## Data set: maximum gap near the Fermi level and change in volume per atom of point defects in crystals that contain cadmium

This data set contains 11 point defects in crystals that contain cadmium. For each, VASP with r2SCAN provides the calculated maximum gap near the Fermi level and change in volume per atom.

```
crystal     crystal structure                      defect  max. gap near the Fermi level (eV)  change in volume (%)
Cd4Te3Se                 Amm2                      25% Ga                                0.40                 −1.11
CdCu2SnTe4              I-42m  Ag-doped, cell of 32 atoms                                0.47                  1.43
CsCdBr3      cubic perovskite                    14.3% Au                                0.50                  0.43
ZnCdSnO4                 Pmma                    6.25% Cl                                0.75                  3.69
CdGeP2                  I-42d                      25% In                                0.82                  1.87
CdTe                 wurtzite  Ge-doped, cell of 36 atoms                                0.88                 −1.19
CdSe              zinc blende  Ag-doped, cell of 32 atoms                                0.90                 −0.66
ZnCd4Se5                I-4m2                       20% P                                0.93                 −2.80
ZnCd3Se2S2               P3m1  Cl-doped, cell of 32 atoms                                0.98                  1.10
CdS               zinc blende  Pb-doped, cell of 32 atoms                                1.27                  2.13
CdCO3                    R-3c                       25% B                                2.94                  0.28
```

The table's largest change in volume per atom belongs to ZnCdSnO4 with 6.25% Cl (3.69 %), its smallest to ZnCd4Se5 with 20% P (−2.80 %). In these data, the maximum gap near the Fermi level does not follow the change in volume per atom in any clear way.